The table lists 8 iron-doped crystals with their change in volume per atom and distance to the site's neighbours, calculated with PBEsol in the unnamed plane-wave code.

```
crystal     crystal structure                                                               defect  change in volume (%)  mean distance to neighbours (Å)
CoSn2                  I4/mcm                                           Fe-doped, cell of 24 atoms                  -0.1                             2.70
Mg4NiO5                  C2/m                                           Fe-doped, cell of 50 atoms                   0.5                             2.12
Si2Ge3Sn                 P3m1                                           Fe-doped, cell of 24 atoms                  -4.0                             2.30
Bi2SeO2                I4/mmm                                           Fe-doped, cell of 25 atoms                  -2.1                             1.97
MgZn2O3                 I-4m2  Fe-doped, −2.4% biaxial strain in the (001) plane, cell of 54 atoms                   0.3                             1.94
Si7Ge2SnC6                 Pm                                           Fe-doped, cell of 32 atoms                  -0.7                             1.99
CdSe                 wurtzite                                           Fe-doped, cell of 36 atoms                  -1.2                             2.43
Mn2CoNi9               P4/mmm                                           Fe-doped, cell of 48 atoms                  -0.1                             2.47
```

Fe-doped Mg4NiO5 has the largest change in volume per atom (0.5 %) and Fe-doped Si2Ge3Sn the smallest change in volume per atom (-4.0 %). No tendency linking the distance to the site's neighbours to the change in volume per atom can be made out from these values.